The density, maximum zone-centre phonon frequency without LO shift, mean nearest-neighbour distance and formation energy of 20 crystals that contain silicon were calculated with SevenNet-l3i5 in SevenNet and are listed below.

```
crystal              density (g/cm³)  max. phonon at Γ, no LO shift (cm⁻¹)  mean nearest-neighbour distance (Å)  formation energy (eV/atom)
Pd7Si2Ge2 (P3m1)                 8.9                                323.55                                2.506                      -0.450
Si2Ge3Pb (I-4m2)                 5.3                                347.68                                2.488                       0.123
Zr3Co3Si2Ge (P-6)                7.1                                364.65                                2.529                      -0.791
Ni2PdIrSi4 (Pm)                  8.1                                369.98                                2.347                      -0.563
Co3PtSi8 (Cmmm)                  6.1                                372.52                                2.314                      -0.490
Co2Pd2Si3Ge (Pm)                 7.4                                373.06                                2.353                      -0.482
CoPtSi4 (R-3m)                   7.1                                380.05                                2.312                      -0.494
CoRu2Si6 (P-3m1)                 5.6                                419.87                                2.359                      -0.413
Si3Ge2Sn (P3m1)                  4.1                                426.77                                2.451                       0.092
Co2Ni2RuSi10 (R-3m)              5.1                                431.45                                2.306                      -0.429
Ti3SiO4 (Imm2)                   4.6                                556.17                                2.096                      -2.107
SiTeO4 (Cmmm)                    5.6                                746.46                                1.862                      -1.535
HfSiO4 (Cmmm)                    7.2                                802.51                                1.861                      -2.920
TaNbSi3C5 (P3m1)                 5.8                                810.19                                1.951                      -0.078
HfTi2SiO8 (P2/m)                 5.7                                815.48                                1.912                      -2.975
Si3SnO8 (Immm)                   5.0                                879.73                                1.812                      -2.243
Sc2SiSnO7 (Cm)                   4.0                               1026.27                                1.836                      -2.758
ScAlSi2O7 (C2)                   3.4                               1060.82                                1.705                      -2.989
Si2CO6 (C2)                      2.8                               1149.27                                1.491                      -2.122
Si3CO8 (P3)                      2.3                               1250.52                                1.519                      -2.261
```

Of all entries, Si3CO8 has the highest maximum zone-centre phonon frequency without LO shift and Pd7Si2Ge2 the lowest: 1250.52 cm⁻¹ and 323.55 cm⁻¹. In most cases, the crystal with the higher maximum zone-centre phonon frequency without LO shift has the smaller mean nearest-neighbour distance. An exception: the maximum zone-centre phonon frequency without LO shift of Si3Ge2Sn is higher than that of Co3PtSi8 (426.77 cm⁻¹ against 372.52 cm⁻¹), but its mean nearest-neighbour distance is larger (2.451 Å against 2.314 Å). The tendency fails for CoRu2Si6 and Ni2PdIrSi4 too: with 419.87 cm⁻¹ against 369.98 cm⁻¹, CoRu2Si6 has the higher maximum zone-centre phonon frequency without LO shift, but with 2.359 Å against 2.347 Å, its mean nearest-neighbour distance is larger than that of Ni2PdIrSi4. For the 9 crystals that contain oxygen, the maximum zone-centre phonon frequency without LO shift averages 920.80 cm⁻¹. For the remaining crystals it averages 419.98 cm⁻¹.